# Crystals that contain oxygen compared by band gap and volume per atom

Below are the band gap and volume per atom of 7 crystals that contain oxygen. Each value comes from a TPSS calculation carried out in VASP.

| crystal | structure | band gap (eV) | volume per atom (Å³) |
|---|---|---|---|
| La2CuO4 | I4/mmm | 0.0 | 13.51 |
| AgAu3O2 | R-3m | 0.8 | 17.88 |
| RbNbO3 | P4mm | 1.6 | 17.09 |
| MgSn2TeO6 | Fm-3m | 2.1 | 12.55 |
| CaCrO4 | I4_1/amd | 2.2 | 14.09 |
| Ba2TiSnO6 | Amm2 | 2.2 | 13.66 |
| SrCaO2 | P4/mmm | 3.4 | 15.78 |

- The volume per atom ranges from 12.55 Å³ for MgSn2TeO6 up to 17.88 Å³ for AgAu3O2.
- For these crystals, there is no evident connection between the volume per atom and the band gap.
- Although the volume per atom of La2CuO4 (13.51 Å³) is close to that of Ba2TiSnO6 (13.66 Å³), their band gaps differ clearly: 0.0 eV against 2.2 eV.